Calculated formation energy and density of crystals of four elements

Listed below are the formation energy and density of 18 crystals of four elements, as calculated in UPET 0.3.1 with PET-OMAD-S. The mean atomic mass requires no calculation. It is obtained from the formula of each crystal.

<table>
<tr><th>crystal</th><th>formation energy (eV/atom)</th><th>density (g/cm³)</th><th>mean atomic mass (u)</th></tr>
<tr><td>PtPbTeSe (R3m)</td><td>−0.244</td><td>10.4</td><td>152.21</td></tr>
<tr><td>Ge2BiSbTe5 (Cm)</td><td>−0.089</td><td>6.7</td><td>123.78</td></tr>
<tr><td>MgCdHgTe3 (P3m1)</td><td>−0.441</td><td>5.9</td><td>120.02</td></tr>
<tr><td>InB2Bi2As (Cm)</td><td>0.484</td><td>7.9</td><td>104.89</td></tr>
<tr><td>Si3Ge4Sn8Pb (P3m1)</td><td>0.151</td><td>5.5</td><td>95.73</td></tr>
<tr><td>Zn2Cd2TeSe3 (Pm)</td><td>−0.541</td><td>5.6</td><td>90.01</td></tr>
<tr><td>Hf3WSi5Ge3 (P2)</td><td>−0.463</td><td>9.5</td><td>89.80</td></tr>
<tr><td>HfTi2W3N6 (P3m1)</td><td>−1.012</td><td>12.5</td><td>75.82</td></tr>
<tr><td>Zn3InAs2P (P-6m2)</td><td>−0.049</td><td>5.7</td><td>70.25</td></tr>
<tr><td>Zn2Cd2SeS3 (Cm)</td><td>−0.671</td><td>4.9</td><td>66.34</td></tr>
<tr><td>AlGaSbP (Cm)</td><td>−0.248</td><td>4.3</td><td>62.36</td></tr>
<tr><td>Cd3Ge3B2C2 (P-6m2)</td><td>0.886</td><td>6.5</td><td>60.08</td></tr>
<tr><td>AlGa3As3N (Pm)</td><td>−0.285</td><td>5.1</td><td>59.37</td></tr>
<tr><td>Al2GaAs2P (P3m1)</td><td>−0.429</td><td>3.8</td><td>50.75</td></tr>
<tr><td>ZrSi5Ge5C (Cm)</td><td>0.050</td><td>4.2</td><td>50.57</td></tr>
<tr><td>NaLiAl2Se4 (C222_1)</td><td>−0.988</td><td>3.3</td><td>49.97</td></tr>
<tr><td>RbLi2CuS2 (P-6m2)</td><td>−0.338</td><td>3.3</td><td>37.84</td></tr>
<tr><td>ScAlGaN3 (C2/c)</td><td>−1.154</td><td>5.2</td><td>30.61</td></tr>
</table>

A similar mean atomic mass, 90.01 u for Zn2Cd2TeSe3 and 89.80 u for Hf3WSi5Ge3, does not imply a similar density: the values are 5.6 g/cm³ and 9.5 g/cm³. The mean atomic mass and the density tend to increase together: crystals with a higher mean atomic mass mostly show a higher density. The tendency does not hold for MgCdHgTe3 and HfTi2W3N6. The mean atomic mass is 120.02 u for MgCdHgTe3 and 75.82 u for HfTi2W3N6, but the density of MgCdHgTe3, 5.9 g/cm³, is lower than the 12.5 g/cm³ of HfTi2W3N6. It may appear surprising that MgCdHgTe3 is less dense than HfTi2W3N6, given that its atoms are heavier. The explanation is that they take up more room (34.1 Å³ per atom against 10.1 Å³). As density is mean atomic mass over volume per atom, this is sufficient to account for the difference. The mean density is 4.3 g/cm³ for the 5 crystals that contain aluminium and 6.8 g/cm³ for those that do not.